## Table of formation energy and volume per atom for crystals that contain antimony

Each of the 12 crystals that contain antimony in the table has its formation energy and volume per atom listed, as calculated with PBEsol in GPAW.

| crystal | structure | formation energy (eV/atom) | volume per atom (Å³) |
|---|---|---|---|
| KSbF6 | P4_2/mcm | -2.5773 | 16.82 |
| Ti3Sb | Pm-3n | -0.4431 | 17.05 |
| Al4SbAsP2 | Amm2 | -0.3773 | 23.10 |
| AlIn3Sb2As2 | Pm | -0.1572 | 29.72 |
| In4GeSb2Se | I-42m | -0.1261 | 31.69 |
| GaIn3Sb3As | Cm | -0.1155 | 31.16 |
| Ga3InSb4 | Amm2 | -0.1065 | 29.98 |
| Al3Tl3SbAs2P3 | P31m | -0.0916 | 25.79 |
| In3Bi2Sb | P3m1 | 0.0031 | 36.45 |
| AlB3SbAs3 | R3m | 0.2007 | 16.97 |
| B2SbAs | Cm | 0.2219 | 15.60 |
| Hg3Sb2P4 | P-43m | 0.3389 | 26.11 |

For the volume per atom, the two ends of the table are B2SbAs at 15.60 Å³ and In3Bi2Sb at 36.45 Å³. We see no clear relation between the formation energy and the volume per atom here. For the 5 crystals that contain indium, the mean volume per atom is 31.80 Å³. For all other crystals it is 20.21 Å³.

Keep in mind that these calculations say nothing about whether every crystal here can actually be made. Some exist only on paper.